Table of distance to the site's neighbours and change in volume per atom for point defects in crystals that contain tin

The table lists the distance to the site's neighbours and change in volume per atom of 16 point defects in crystals that contain tin, calculated with r2SCAN+D3(BJ) in VASP.

```
crystal    crystal structure                      defect  mean distance to neighbours (Å)  change in volume (%)
SnSe2              CdI2 type                     11.1% V                            2.568                 -2.84
PtSnS4                 P-3m1  As-doped, cell of 24 atoms                            2.455                 -1.07
HfSnSeS3                P3m1  Cl-doped, cell of 24 atoms                            2.655                 -0.53
SnSeS                   P3m1                     8.33% P                            2.606                 -0.53
BaSnF4                P4/nmm  In-doped, cell of 24 atoms                            2.185                 -0.46
MgSnO2                    Pm  In-doped, cell of 24 atoms                            2.293                 -0.29
HfSnSe2S2               P3m1  Sb-doped, cell of 24 atoms                            2.882                  0.13
HfSnS4                 P-3m1  Zr-doped, cell of 24 atoms                            2.562                  0.24
PtSnSe4                 P2/m  Zr-doped, cell of 24 atoms                            2.702                  0.27
TiSnSeS3                P3m1                    5.56% Bi                            2.946                  0.61
HfSnSe4                P-3m1  Br-doped, cell of 24 atoms                            2.893                  1.27
SnTeS                   P3m1  Bi-doped, cell of 24 atoms                            2.932                  1.34
ZrSnSe4                P-3m1  Bi-doped, cell of 24 atoms                            2.827                  1.66
TaSn2SeS5               P3m1  Br-doped, cell of 36 atoms                            2.831                  1.81
Sn3Se4S2               P-3m1   I-doped, cell of 36 atoms                            3.039                  1.91
PtSn2S6                 C2/m  Br-doped, cell of 27 atoms                            2.800                  2.09
```

Crystals with a larger distance to the site's neighbours tend to have a larger change in volume per atom as well. An exception to this tendency is TiSnSeS3 with 5.56% Bi: its distance to the site's neighbours is larger than that of Br-doped PtSn2S6 (2.946 Å against 2.800 Å), yet its change in volume per atom is smaller (0.61 % against 2.09 %). The change in volume per atom ranges from -2.84 % for SnSe2 with 11.1% V to 2.09 % for Br-doped PtSn2S6.